**Results for films with (11-20) faces: band gap and surface energy**

The table lists the band gap and surface energy of 12 films with (11-20) faces, calculated with LDA in Quantum ESPRESSO 7.5.

```
crystal           crystal structure   film  band gap (eV)  surface energy (J/m²)
Si2Ge2SnC(11-20)               P3m1  7.5 Å            0.0                   1.27
Ge3C(11-20)                    P3m1  5.3 Å            0.0                   0.80
Al6NiRu(11-20)                P-6m2  8.4 Å            0.0                   1.41
Y3C2Br(11-20)                 P-3m1  3.6 Å            0.0                   1.33
ScZnAlO4(11-20)                 R3m  4.8 Å            2.9                   1.59
Cd3Te2Se(11-20)                P3m1  4.5 Å            1.8                   0.31
IrMo(11-20)                 WC type  8.2 Å            0.0                   3.54
ScInO3(11-20)                   R3c  5.4 Å            2.2                   1.43
Co2NiSi6(11-20)               P-3m1  7.5 Å            0.0                   1.97
MnBi(11-20)               NiAs type  6.2 Å            0.0                   1.09
AuPd(11-20)                    R-3m  8.4 Å            0.0                   1.91
AuSn(11-20)               NiAs type  8.6 Å            0.0                   0.87
```

No clear relation between the band gap and the surface energy was found in this table. Of the crystals in the table, IrMo(11-20) had the highest surface energy (3.54 J/m²) and Cd3Te2Se(11-20) the lowest surface energy (0.31 J/m²).